All values below are calculated results, not measurements: band gap, volume per atom and density of 13 crystals that contain aluminium, obtained with r2SCAN+D3(BJ) using VASP.

| crystal | band gap (eV) | volume per atom (Å³) | density (g/cm³) |
|---|---|---|---|
| Al2CuO4 (spinel) | 0.00 | 9.304 | 4.63 |
| Al7InAs8 (P-3m1) | 0.00 | 18.438 | 5.08 |
| AlIn2BiAs2 (Cm) | 0.00 | 28.877 | 5.90 |
| Al3B5Sb8 (P3m1) | 0.00 | 21.025 | 5.47 |
| Al2CdSnO6 (P-3m1) | 0.00 | 11.523 | 5.49 |
| NbAlAs2I2 (P2/m) | 0.00 | 26.449 | 5.48 |
| AlGa3Sb4 (R3m) | 0.63 | 28.593 | 5.25 |
| Al6Se5S (Cm) | 1.55 | 24.341 | 3.35 |
| Al2GaInP4 (P3m1) | 1.57 | 21.385 | 3.52 |
| Al3Ga2As5 (I-4m2) | 1.65 | 22.521 | 4.39 |
| Al2Ga4Se3S3 (Cm) | 1.74 | 23.107 | 3.99 |
| AlGa2P3 (I-4m2) | 1.88 | 20.071 | 3.58 |
| AlH2N (P3m1) | 5.14 | 9.489 | 1.88 |

Of all entries, AlIn2BiAs2 has the highest density, at 5.90 g/cm³. AlH2N has the lowest, at 1.88 g/cm³. As band gap goes up, density mostly goes down: entries with a larger band gap usually show a lower density.

Al2Ga4Se3S3 goes against this: its band gap is larger than that of Al6Se5S (1.74 eV against 1.55 eV), yet its density is higher (3.99 g/cm³ against 3.35 g/cm³). For the 4 entries that contain arsenic, the average density comes to 5.21 g/cm³, and for the remainder to 4.13 g/cm³.